### Young's modulus and mean nearest-neighbour distance of crystals that contain lead: calculated values

Using UPET 0.3.1 at the PET-OMAD-S level, the Young's modulus and mean nearest-neighbour distance were worked out for 13 crystals that contain lead, as the table shows.

```
crystal	structure	Young's modulus (GPa)	mean nearest-neighbour distance (Å)
Cs2SnPbCl6	P4/mmm	26	3.00
BaSrPb6	Fm-3m	40	3.53
Sn2Pb2TeSeS2	Pm	42	2.82
HgRhPb4	I422	43	2.98
Cd3Pb9Te6Se4S2	C2/m	52	2.99
Pb4TeSe3	Pm-3m	55	3.10
SnPbSe2	P4/mmm	57	3.01
MgSnPb4Se6	P2/m	63	2.93
Sn4PbS5	I4/mmm	66	2.85
GePbSe2	P4/mmm	66	2.94
Be2Pb2AsP3	R3m	84	2.33
GaIr2Pb	P-6m2	93	2.61
SnPbC2	P-4m2	164	2.21
```

Where the Young's modulus was higher, the mean nearest-neighbour distance was usually smaller. One exception was SnPbSe2 compared with Sn2Pb2TeSeS2. Its Young's modulus was higher, at 57 GPa versus 42 GPa, but its mean nearest-neighbour distance, at 3.01 Å, was larger than the 2.82 Å of Sn2Pb2TeSeS2. Pb4TeSe3 and Cs2SnPbCl6 likewise went against the trend. With 55 GPa, Pb4TeSe3 had a higher Young's modulus than Cs2SnPbCl6 with 26 GPa, while the mean nearest-neighbour distance of Pb4TeSe3, 3.10 Å, was larger than that of Cs2SnPbCl6, 3.00 Å. No crystal in the table exceeded the Young's modulus of SnPbC2, which came to 164 GPa, and none fell below the 26 GPa of Cs2SnPbCl6.